This table gathers calculated values of density of states near the Fermi level and outward shift of the neighbours for 11 point defects in crystals that contain zirconium. The calculations used PBE+D3(BJ) and were run in VASP.

```
crystal,crystal structure,defect,DOS within 0.4 eV of the Fermi level (states/eV per atom),mean outward shift of neighbours (Å)
ZrSe3,P2_1/m,"Zr vacancy, cell of 31 atoms",0.327,-0.011
ZrHfTe2S2,Pm,"Zr-on-Hf antisite (site 2 of 2), cell of 24 atoms",0.217,0.033
ZrHfTeS3,P3m1,"S vacancy (site 2 of 3), cell of 23 atoms",0.361,0.028
ZrHfTe2Se2,P2/m,"Zr vacancy, cell of 23 atoms",0.374,-0.152
Zr2TeS3,P3m1,"Te vacancy, cell of 23 atoms",0.491,0.030
ZrSnTe4,P2/m,"Sn-on-Te antisite (next to 2 Sn and 1 Zr), cell of 24 atoms",0.421,0.096
Zr2SeS3,P3m1,"Se-on-S antisite (site 3 of 3), cell of 24 atoms",0.229,0.068
ZrTe2,CdI2 type,"Zr vacancy, +1% biaxial strain in the (0001) plane, cell of 26 atoms",0.355,-0.108
ZrTiTe2Se2,P2/m,"Zr-on-Ti antisite, −0.8% biaxial strain in the (001) plane, cell of 24 atoms",0.337,0.093
ZrPtTeSe3,P3m1,"Zr-on-Pt antisite, cell of 24 atoms",0.291,0.151
ZrTiSe2S2,P-3m1,"Ti vacancy, cell of 23 atoms",0.452,0.052
```

Across these crystals, the density of states near the Fermi level gives little guide to the outward shift of the neighbours. The S vacancy in ZrHfTeS3 and the Zr vacancy in ZrTe2 have nearly the same density of states near the Fermi level (0.361 states/eV per atom and 0.355 states/eV per atom) but clearly different outward shifts of the neighbours (0.028 Å and −0.108 Å). The mean outward shift of the neighbours comes to −0.030 Å across the 3 crystals that contain hafnium, and to 0.046 Å across the others. In this set, the outward shift of the neighbours spans −0.152 Å (the Zr vacancy in ZrHfTe2Se2) to 0.151 Å (the Zr-on-Pt antisite in ZrPtTeSe3).